## Results for crystals of space group Pmc2_1 that contain boron: volume per atom, lattice parameter c, formation energy and lattice parameter b

For 6 crystals of space group Pmc2_1 that contain boron, the volume per atom, lattice parameter c, formation energy and lattice parameter b given here were obtained from calculations with PET-OMat-S, performed in UPET 0.3.1.

| crystal | volume per atom (Å³) | c (Å) | formation energy (eV/atom) | b (Å) |
|---|---|---|---|---|
| HfTiB2 | 11.85 | 6.32 | −0.77 | 4.8000 |
| CrFeB2 | 8.25 | 5.48 | −0.41 | 4.1174 |
| FeCoB2 | 7.84 | 5.28 | −0.36 | 3.9448 |
| Fe2CoNiB4 | 7.90 | 7.31 | −0.34 | 5.7794 |
| CoNiB2 | 7.88 | 5.31 | −0.30 | 3.9227 |
| FePtB2 | 9.45 | 5.81 | −0.08 | 4.1456 |

The table shows a tendency for the volume per atom to increase along with the lattice parameter c, such that crystals with a larger lattice parameter c mostly have a larger volume per atom. One deviation concerns Fe2CoNiB4 and FePtB2. The lattice parameter c is larger for Fe2CoNiB4, at 7.31 Å against 5.81 Å, but the volume per atom of Fe2CoNiB4, 7.90 Å³, is smaller than that of FePtB2, 9.45 Å³.